### Computed maximum atomic spin moment and maximum gap near the Fermi level of point defects in crystals that contain oxygen

The table below covers 9 point defects in crystals that contain oxygen. Its columns give the maximum atomic spin moment and maximum gap near the Fermi level. None of these values was measured. They come from revPBE calculations in SIESTA 5.4.2. The geometry of each crystal was relaxed earlier, using PBEsol.

| crystal | crystal structure | defect | max. spin moment of an atom (μB) | max. gap near the Fermi level (eV) |
|---|---|---|---|---|
| LiNbO3 | R-3 | Li vacancy, cell of 39 atoms | 0.077 | 3.87 |
| K3Mo2IO7 | P6_3/mmc | V-doped, cell of 26 atoms | 0.358 | 2.92 |
| BaSrTi2O6 | Cm | Ti vacancy (site 2 of 2), cell of 29 atoms | 0.688 | 1.71 |
| ZrHf3O8 | Pmm2 | In-doped, cell of 24 atoms | 0.130 | 4.06 |
| Ba2TaAlO6 | P4/mmm | Ta vacancy, cell of 39 atoms | 0.583 | 2.74 |
| V2AlAuO7 | C2 | W-doped, cell of 33 atoms | 0.379 | 1.51 |
| LaSc2BiO6 | R3 | Bi interstitial, cell of 31 atoms | 0.459 | 0.66 |
| GaInO3 | R32 | 16.7% N | 0.726 | 0.55 |
| SrTiO3 | cubic perovskite | 8.33% N | 0.589 | 1.31 |

Crystals with a larger maximum atomic spin moment tend to have a smaller maximum gap near the Fermi level. The tendency does not always hold. For the Ti vacancy in BaSrTi2O6 the maximum atomic spin moment is 0.688 μB, for the Bi interstitial in LaSc2BiO6 it is 0.459 μB. The maximum gap near the Fermi level of the Ti vacancy in BaSrTi2O6 is 1.71 eV, which is larger than the 0.66 eV of the Bi interstitial in LaSc2BiO6. GaInO3 with 16.7% N has the largest maximum atomic spin moment in the table, at 0.726 μB. The Li vacancy in LiNbO3 has the smallest maximum atomic spin moment, at 0.077 μB. The Ta vacancy in Ba2TaAlO6 (0.583 μB) and SrTiO3 with 8.33% N (0.589 μB) are nearly level in the maximum atomic spin moment. In the maximum gap near the Fermi level they are clearly apart, at 2.74 eV and 1.31 eV.